This update covers 9 films with (100) faces, with the work function, mean nearest-neighbour distance, density of states near the Fermi level and surface energy of each calculated with PBE in GPAW 26.7.0.

| crystal | crystal structure | film | work function (eV) | mean nearest-neighbour distance (Å) | DOS within 0.2 eV of the Fermi level (states/eV per atom) | surface energy (J/m²) |
|---|---|---|---|---|---|---|
| Li3In(100) | I4/mmm | 4.2 Å | 3.15 | 2.840 | 0.50 | 0.6 |
| Al3In(100) | I4/mmm | 8.4 Å | 4.21 | 2.967 | 0.47 | 0.6 |
| VAl3(100) | I4/mmm | 3.8 Å | 4.38 | 2.659 | 0.77 | 1.9 |
| WGe2(100) | I4/mmm | 8.4 Å | 4.68 | 2.654 | 0.53 | 1.9 |
| TaSiAs(100) | P4/nmm | 7.0 Å | 4.48 | 2.583 | 0.64 | 1.9 |
| NbReSi4(100) | C2/m | 7.9 Å | 4.81 | 2.549 | 0.57 | 1.9 |
| IrO2(100) | rutile | 6.8 Å | 6.23 | 1.960 | 0.83 | 1.9 |
| VWSi4(100) | C2/m | 11.8 Å | 4.33 | 2.537 | 0.64 | 2.3 |
| Ti3Ta2NbC6(100) | C2/m | 4.7 Å | 4.02 | 2.147 | 0.49 | 3.6 |

- As a rough rule here, the larger the work function, the higher the density of states near the Fermi level.
- NbReSi4(100) and VAl3(100) go against this. The work function of NbReSi4(100) is larger (4.81 eV versus 4.38 eV), but its density of states near the Fermi level, 0.57 states/eV per atom, is lower than the 0.77 states/eV per atom of VAl3(100).
- The density of states near the Fermi level ranges from 0.47 states/eV per atom for Al3In(100) up to 0.83 states/eV per atom for IrO2(100).